## Table of refractive index and band gap for crystals that contain oxygen

The table lists 13 crystals that contain oxygen with their refractive index and band gap. All values were calculated with PBE in the unnamed code. The structures used here come from an earlier relaxation with PBEsol.

| crystal | structure | long-wavelength refractive index | band gap (eV) |
|---|---|---|---|
| SnO2 | I4_1/amd | 2.05 | 1.59 |
| TiO2 | I4_1/amd | 2.57 | 2.15 |
| HfTiO4 | I4_1/a | 2.41 | 3.26 |
| ZrHf2TiO8 | I-4 | 2.35 | 3.44 |
| MgTiO3 | R-3 | 2.17 | 3.64 |
| La2O3 | P-3m1 | 2.20 | 3.86 |
| Si3GeO8 | C2/m | 1.91 | 3.90 |
| ZrO2 | I4_1/amd | 2.10 | 3.97 |
| MgGeO3 | R-3 | 1.90 | 4.00 |
| Na2CO3 | C2/m | 1.54 | 4.10 |
| TiSi2O6 | C2 | 1.69 | 4.31 |
| Na2SO4 | Fddd | 1.50 | 5.21 |
| Li2PNO2 | Cmc2_1 | 1.73 | 5.88 |

The band gap and the refractive index tend to move in opposite ways. A larger band gap usually comes with a lower refractive index. Among the departures from this tendency is ZrHf2TiO8. Its band gap of 3.44 eV exceeds the 1.59 eV of SnO2, whereas its refractive index (2.35) is higher than the 2.05 found for SnO2. The refractive index is highest for TiO2 (2.57) and lowest for Na2SO4 (1.50). Split the table in two. The 5 crystals that contain titanium have a mean refractive index of 2.24. The remaining ones average 1.87. With PBE, calculated band gaps usually come out smaller than measured band gaps.